**Crystals of three elements compared by formation energy, density and mean nearest-neighbour distance**

The table below lists the formation energy, density and mean nearest-neighbour distance of 11 crystals of three elements, all calculated with SevenNet-l3i5 in SevenNet.

```
crystal	structure	formation energy (eV/atom)	density (g/cm³)	mean nearest-neighbour distance (Å)
CdSnP2	P-4m2	-0.0956	4.6	2.5699
MnCoN2	R3m	-0.2210	6.1	1.8079
Sn2SeS	P4/nmm	-0.4142	5.5	2.9138
GaCuSe2	I-42d	-0.4848	5.4	2.4390
TiWN2	P-6	-0.8464	9.9	2.0261
CuSnO2	P4/nmm	-0.8856	5.4	2.1180
ZrTi2N3	Immm	-1.6977	6.0	2.1436
Ga3InO6	R32	-1.7090	6.4	2.0002
SiGeO4	P-42_1m	-2.0913	5.2	1.8020
Ta2CuO6	P-42_1m	-2.2786	8.2	1.9363
NbSi2O6	C222	-2.5443	2.6	1.6652
```

No crystal in the table exceeds CdSnP2 in formation energy (-0.0956 eV/atom), and none falls below NbSi2O6 (-2.5443 eV/atom). Crystals with a larger mean nearest-neighbour distance mostly have a higher formation energy as well, although this is a tendency rather than a strict rule. ZrTi2N3 and MnCoN2 go against this. The mean nearest-neighbour distance is larger for ZrTi2N3 (2.1436 Å) than for MnCoN2 (1.8079 Å), whereas the formation energy of ZrTi2N3, -1.6977 eV/atom, is lower than that of MnCoN2, -0.2210 eV/atom. MnCoN2 (1.8079 Å) and SiGeO4 (1.8020 Å) are close in mean nearest-neighbour distance, yet they stand well apart in formation energy, at -0.2210 eV/atom and -2.0913 eV/atom.